## Computed values of volume per atom, c-axis phonon-limited resistivity at 300 K and electron–phonon coupling constant for crystals of two elements

In the table that follows, 10 crystals of two elements are listed together with their volume per atom, c-axis phonon-limited resistivity at 300 K and electron–phonon coupling constant, as calculated with r2SCAN in the unnamed code.

<table>
<tr><th>crystal</th><th>structure</th><th>volume per atom (Å³)</th><th>c-axis phonon-limited resistivity at 300 K (μΩ cm)</th><th>electron–phonon coupling λ</th></tr>
<tr><td>V2Ga</td><td>I4/mmm</td><td>13.69</td><td>108.6</td><td>0.428</td></tr>
<tr><td>Zr3N</td><td>R-3c</td><td>18.25</td><td>49.5</td><td>0.568</td></tr>
<tr><td>NbGe2</td><td>P6_222</td><td>16.17</td><td>48.5</td><td>0.784</td></tr>
<tr><td>NbAu3</td><td>P4/mmm</td><td>17.47</td><td>23.0</td><td>0.410</td></tr>
<tr><td>NbRe2</td><td>I4/mmm</td><td>15.77</td><td>18.0</td><td>0.840</td></tr>
<tr><td>Ta2W</td><td>I4/mmm</td><td>17.23</td><td>15.8</td><td>0.600</td></tr>
<tr><td>NbAl</td><td>I4_1/amd</td><td>16.80</td><td>14.5</td><td>0.398</td></tr>
<tr><td>RhRu2</td><td>CdI2 type</td><td>13.61</td><td>13.8</td><td>0.633</td></tr>
<tr><td>ReO3</td><td>ReO3 type</td><td>13.15</td><td>6.0</td><td>0.216</td></tr>
<tr><td>AgAu3</td><td>P-3m1</td><td>17.46</td><td>4.7</td><td>0.221</td></tr>
</table>

At one end of the range lies Zr3N, with a volume per atom of 18.25 Å³, and at the other end lies ReO3, with a volume per atom of 13.15 Å³. For these crystals, knowledge of the volume per atom gives no clear indication of the c-axis phonon-limited resistivity at 300 K.